## Calculated Fermi velocity and volume per atom of crystals of two elements

Calculations with r2SCAN, performed in the unnamed plane-wave code, provide the Fermi velocity and volume per atom of the 10 crystals of two elements shown below.

```
crystal	structure	mean Fermi velocity (×10⁵ m/s)	volume per atom (Å³)
ZnAl	P4/mmm	14.3	15.784
SnP	I4mm	14.1	22.363
Cu3Si	I4/mmm	9.5	11.594
PtIr	P4/mmm	4.7	14.734
ThAg2	P6/mmm	4.6	22.875
CaSn	Cmcm	4.3	30.323
TaPd	CsCl type	4.0	16.544
Nb2V	I4/mmm	4.0	16.467
TiW	P2_1/m	3.5	16.107
Pt3Ir	P-6m2	3.2	15.114
```

Of the crystals listed, CaSn has the largest volume per atom, at 30.323 Å³, and Cu3Si has the smallest, at 11.594 Å³. For the crystals listed, the Fermi velocity varies without any clear dependence on the volume per atom.